# The minimum direct gaps of crystals of space group P4_12_12

The following table gathers calculated minimum direct gaps for 9 crystals of space group P4_12_12. The calculations were performed in VASP 6.6.1 at the r2SCAN level. Structural relaxation had been carried out in advance with PBEsol. The column giving the mean atomic mass is derived from the formula, not from the calculations.

<table>
<tr><th>crystal</th><th>minimum direct gap (eV)</th><th>mean atomic mass (u)</th></tr>
<tr><td>CO2</td><td>7.548</td><td>14.67</td></tr>
<tr><td>SiO2</td><td>6.214</td><td>20.03</td></tr>
<tr><td>LiAlO2</td><td>5.430</td><td>16.48</td></tr>
<tr><td>LiScO2</td><td>4.867</td><td>20.97</td></tr>
<tr><td>SnF2</td><td>4.137</td><td>52.24</td></tr>
<tr><td>GeO2</td><td>4.023</td><td>34.88</td></tr>
<tr><td>LiGaO2</td><td>3.916</td><td>27.17</td></tr>
<tr><td>TeO2</td><td>3.372</td><td>53.20</td></tr>
<tr><td>LiInO2</td><td>2.237</td><td>38.44</td></tr>
</table>

No crystal in the table exceeds CO2 in minimum direct gap (7.548 eV), and none falls below LiInO2 (2.237 eV). On the whole, crystals with a higher mean atomic mass have a smaller minimum direct gap, though the tendency is not without exceptions. Compare SnF2 with LiGaO2. With 52.24 u against 27.17 u, SnF2 has a higher mean atomic mass, yet its minimum direct gap of 4.137 eV is larger than the 3.916 eV of LiGaO2. Down the group, the minimum direct gap decreases steadily: CO2 7.548 eV, SiO2 6.214 eV, GeO2 4.023 eV.